**Crystals that contain oxygen: band gaps from calculation**

This table reports the band gaps of 18 crystals that contain oxygen, calculated with HSEsol using VASP. Structural relaxation had been carried out separately with r2SCAN, prior to the calculations reported here. As for the mean atomic mass, it is fixed by the formula and does not depend on the calculations.

| crystal | structure | band gap (eV) | mean atomic mass (u) |
|---|---|---|---|
| BaTaNO2 | P4/mmm | 1.41 | 72.9 |
| TiO2 | I4_1/amd | 3.49 | 26.6 |
| Lu4Ti3O12 | R-3 | 4.15 | 54.5 |
| TaVO5 | P2/m | 2.12 | 44.6 |
| Sr2HfTiO6 | P4/mmm | 3.18 | 49.8 |
| BaSrHfGeO6 | F-43m | 6.04 | 57.2 |
| ScAlO3 | C2/c | 5.78 | 24.0 |
| MgCdO2 | Pmmn | 2.41 | 42.2 |
| Ca3SiO | Pm-3m | 0.43 | 32.9 |
| Si2SbAs3O14 | P3 | 4.39 | 31.3 |
| LiO | P6_3/mmc | 4.25 | 11.5 |
| TiO2 | P3_121 | 4.93 | 26.6 |
| SrHfO3 | cubic perovskite | 5.20 | 62.8 |
| Ca2IrO4 | Cmce | 0.00 | 48.1 |
| Ta3VO10 | Amm2 | 3.29 | 53.8 |
| HfIn2SiO7 | Cm | 4.33 | 49.8 |
| Na2NiO2 | Immm | 3.25 | 27.3 |
| TiRuBi2O6 | R-3m | 0.64 | 66.3 |

No clear relation between the band gap and the mean atomic mass is apparent in this table. With 6.04 eV, BaSrHfGeO6 shows the largest band gap in the table, while the smallest band gap, 0.00 eV, belongs to Ca2IrO4. For Ta3VO10 and Na2NiO2, the band gap is nearly identical (3.29 eV and 3.25 eV), whereas the mean atomic mass differs markedly (53.8 u and 27.3 u).